**The electron affinity and ionisation energy of sheets that contain selenium from calculations**

For 8 sheets that contain selenium, we compute the electron affinity and ionisation energy with r2SCAN+rVV10, using VASP, and collect the results in the table below. The calculations use crystal structures that we relax beforehand with rev-vdW-DF2.

```
crystal,form,electron affinity (eV),ionisation energy (eV)
MnPSe3,2 layers,5.01,5.11
PtSnSe4,2 layers,4.87,5.97
MgIn2Se4,single layer,4.44,5.61
GeSnSe2,2 layers,4.00,4.87
WSe2,"turned 180°, Se over a hollow",3.69,5.27
SnSe,4 layers,3.65,4.58
GeSe,3 layers,3.62,4.71
Sn2SeS,2 layers,3.58,4.51
```

At 5.97 eV, the ionisation energy of PtSnSe4 is the highest ionisation energy in the table. The lowest ionisation energy belongs to Sn2SeS, with 4.51 eV. As a rule, the table shows a higher ionisation energy for crystals whose electron affinity is larger. MnPSe3 does not follow this trend. Its electron affinity is larger than that of MgIn2Se4 (5.01 eV against 4.44 eV), but its ionisation energy is lower (5.11 eV against 5.61 eV).